### Calculated ionisation energy, minimum direct gap and electron affinity of films with (100) faces

Collected here are the ionisation energy, minimum direct gap and electron affinity of 20 films with (100) faces. None of the values is taken from experiment, since each was obtained in a PBE0@PBE calculation with GPAW 26.7.0. Before these calculations, the crystal structures had been relaxed with PBEsol.

| crystal | crystal structure | film | ionisation energy (eV) | minimum direct gap (eV) | electron affinity (eV) |
|---|---|---|---|---|---|
| ZnCdF4(100) | Cmmm | 13.9 Å | 10.41 | 5.4 | 5.02 |
| ZrO2(100) | – | 8 Å, O at the surface | 8.96 | 6.3 | 2.70 |
| HfMoO5(100) | Pmn2_1 | 7.7 Å | 8.60 | 4.8 | 4.07 |
| HfO2(100) | P4_2/nmc | 3.6 Å | 7.62 | 6.3 | 1.31 |
| AgBiSCl2(100) | Cmcm | 6.0 Å | 7.34 | 3.7 | 3.65 |
| LiGaS2(100) | Pna2_1 | 13.1 Å | 7.22 | 4.4 | 2.85 |
| GaAl3N4(100) | Pmn2_1 | 6.3 Å | 7.14 | 4.5 | 2.61 |
| Si2Ge2PN3O2(100) | – | 10 Å, P at the surface | 6.72 | 3.7 | 2.99 |
| ZnCd2SeS2(100) | I-4m2 | 6.1 Å | 6.62 | 3.2 | 3.39 |
| Y3P3S2O10(100) | – | 10 Å, S at the surface | 6.60 | 4.8 | 1.80 |
| AlBN2(100) | Pmn2_1 | 7.1 Å | 6.50 | 4.8 | 1.67 |
| K2PtH4(100) | I4/mmm | 14.2 Å | 6.35 | 4.5 | 1.90 |
| BaHfTe3(100) | Pnma | 8.0 Å | 6.17 | 2.4 | 3.81 |
| Al2GaP2N(100) | Imm2 | 7.2 Å | 6.11 | 2.2 | 3.87 |
| Cd4HgTe5(100) | I-4 | 10.3 Å | 5.96 | 2.4 | 3.61 |
| Al3In2As5(100) | Imm2 | 8.3 Å | 5.95 | 2.4 | 3.56 |
| GaInTeS(100) | Pmn2_1 | 6.1 Å | 5.91 | 1.7 | 4.42 |
| Ga3In2As5(100) | C2 | 18.5 Å | 5.41 | 2.0 | 3.40 |
| SiGe(100) | I-4m2 | 7.8 Å, H-capped | 5.28 | 2.5 | 2.81 |
| AlIn4SbP4(100) | I-4 | 18.7 Å | 5.25 | 2.4 | 3.02 |

A general tendency emerges from the data, in that a higher ionisation energy is usually found in crystals with a larger minimum direct gap. Not all crystals follow the trend, as AlBN2(100) and AgBiSCl2(100) show. The minimum direct gap is larger for AlBN2(100) (4.8 eV versus 3.7 eV), but the ionisation energy of AlBN2(100), 6.50 eV, is lower than that of AgBiSCl2(100), 7.34 eV.